Each row gives one of 19 nickel-doped crystals that contain silicon, with the change in volume per atom and density of states near the Fermi level calculated with PBEsol in VASP 6.6.1.

| crystal | crystal structure | defect | change in volume (%) | DOS within 0.4 eV of the Fermi level (states/eV per atom) |
|---|---|---|---|---|
| LaRuSi | P4/nmm | Ni-doped, cell of 24 atoms | -1.2 | 0.631 |
| ZrCo2Si2 | I4/mmm | Ni-doped, cell of 25 atoms | 0.2 | 0.593 |
| Ca2MnFeSi2 | P-4m2 | Ni-doped, cell of 24 atoms | -0.3 | 0.695 |
| ZrIr2MoSi2 | Pmn2_1 | Ni-doped, cell of 24 atoms | -1.0 | 0.528 |
| Ti4Si3Ge | Fmmm | Ni-doped, cell of 32 atoms | -1.5 | 0.626 |
| HfCo2Si2 | I4/mmm | Ni-doped, cell of 25 atoms | 0.2 | 0.568 |
| ScCo2Si2 | I4/mmm | Ni-doped, cell of 25 atoms | 0.1 | 0.578 |
| FePdSi4 | R-3m | Ni-doped, cell of 24 atoms | -2.7 | 0.456 |
| PdPtSi | I-4m2 | Ni-doped, +3% biaxial strain in the (001) plane, cell of 24 atoms | -0.6 | 0.375 |
| Co3Si | P6_3/mmc | Ni-doped, cell of 24 atoms | 0.2 | 1.342 |
| CoSi2 | I4/mmm | Ni-doped, −0.8% biaxial strain in the (001) plane, cell of 24 atoms | -0.1 | 0.422 |
| CoCuSi4 | R-3m | Ni-doped, cell of 24 atoms | 0.9 | 0.295 |
| TaSi2 | P6_422 | Ni-doped, cell of 27 atoms | -0.1 | 0.321 |
| CoRuSi | P-62m | Ni-doped, cell of 27 atoms | -0.8 | 1.125 |
| WSi2 | I4/mmm | Ni-doped, cell of 27 atoms | -0.2 | 0.322 |
| LaCoCuSi2 | I-4m2 | Ni-doped, cell of 25 atoms | 0.1 | 0.669 |
| Pt2Si | Fmmm | Ni-doped, +1.2% biaxial strain in the (110) plane, cell of 24 atoms | -0.6 | 0.287 |
| TiSi | Cmmm | Ni-doped, cell of 32 atoms | -1.0 | 0.624 |
| LaRu2Si2 | I4/mmm | Ni-doped, cell of 25 atoms | -1.2 | 0.607 |

The density of states near the Fermi level and the change in volume per atom vary here without a clear connection. The highest density of states near the Fermi level is found for Ni-doped Co3Si and the lowest for Ni-doped Pt2Si, with 1.342 states/eV per atom and 0.287 states/eV per atom. For the 3 crystals that contain ruthenium, the mean density of states near the Fermi level comes to 0.788 states/eV per atom. For the others it comes to 0.544 states/eV per atom.